Density and mean nearest-neighbour distance for a set of crystals that contain tin

We calculated the density and mean nearest-neighbour distance for 16 crystals that contain tin and collected the results in the table below. The method was PBEsol, and the program was the unnamed code. The mean atomic mass depended only on the formula, so it was not part of the calculated results.

```
crystal            density (g/cm³)  mean nearest-neighbour distance (Å)  mean atomic mass (u)
Ge11Sn5 (Pmm2)                5.48                                2.515                    87
Si2Sn (Imma)                  3.99                                2.452                    58
Tl2SnCl6 (Fm-3m)              5.10                                2.674                    82
CaCuAuSn2 (Cm)                7.97                                2.733                   108
GeSn2Te3 (P-3m1)              6.55                                3.056                   115
Sn3PbSeS3 (Pm-3m)             6.17                                2.919                    92
Zr2SiSnO8 (P-1)               5.64                                1.908                    38
Ge3Sn (P3m1)                  5.44                                2.519                    84
Zn2Sn2As3P (C2)               5.33                                2.436                    78
Ge5Sn3 (Pm)                   5.50                                2.545                    90
HfSn3O8 (Cmmm)                7.47                                2.068                    55
GeSn5Se6 (C2/m)               6.18                                2.887                    95
GeSn3O8 (I-42m)               7.09                                1.938                    46
ZnCd2SnO4 (P3m1)              6.36                                2.124                    59
TaSi2SnC2 (Imm2)              7.25                                2.046                    63
GeSn2C2 (Imm2)                6.15                                2.045                    67
```

Of all the crystals, GeSn2Te3 had the largest mean nearest-neighbour distance (3.056 Å), while Zr2SiSnO8 had the smallest (1.908 Å). The mean nearest-neighbour distance and the mean atomic mass tended to move together. Crystals whose mean nearest-neighbour distance was larger mostly had a mean atomic mass that was higher. Not all crystals followed this. Compared with GeSn2C2, Si2Sn had a larger mean nearest-neighbour distance, 2.452 Å against 2.045 Å, and still a lower mean atomic mass, 58 u against 67 u.